The effective electron mass and minimum direct gap shown here for 10 crystals that contain zirconium were not measured but calculated, with TPSS as implemented in Quantum ESPRESSO 7.5. These calculations were performed on structures relaxed in advance with r2SCAN.

```
crystal,structure,electron mass (mₑ),minimum direct gap (eV)
ZrHf3O8,P-4m2,1.02,4.6
ZrHfO4,P2_1,1.40,4.0
Zr3HfO8,P1,1.47,3.9
ZrO2,fluorite,0.81,3.9
ZrTi3O8,P-4m2,0.87,2.6
Ba2ZrTiO6,Fm-3m,0.62,2.6
Ba2ZrTiO6,P4/mmm,0.62,2.6
SrZrAl2O6,P4/mmm,0.60,2.5
ZrTi3O8,Pmmm,0.97,2.1
ZrSiC2,P6_3mc,0.23,0.7
```

The minimum direct gap and the effective electron mass tended to rise together: where the minimum direct gap was larger, the effective electron mass was usually larger as well. This did not hold for Ba2ZrTiO6 (Fm-3m) and ZrTi3O8 (Pmmm). The minimum direct gap of Ba2ZrTiO6 (Fm-3m), 2.6 eV, exceeded that of ZrTi3O8 (Pmmm), 2.1 eV, but the effective electron mass of Ba2ZrTiO6 (Fm-3m) was smaller, at 0.62 mₑ against 0.97 mₑ. Among the crystals in the table, 3 contain hafnium. Their mean minimum direct gap was 4.2 eV, while that of the others was 2.4 eV.

Whether all of these crystals could be prepared was not shown by the calculations, and several existed only in theory.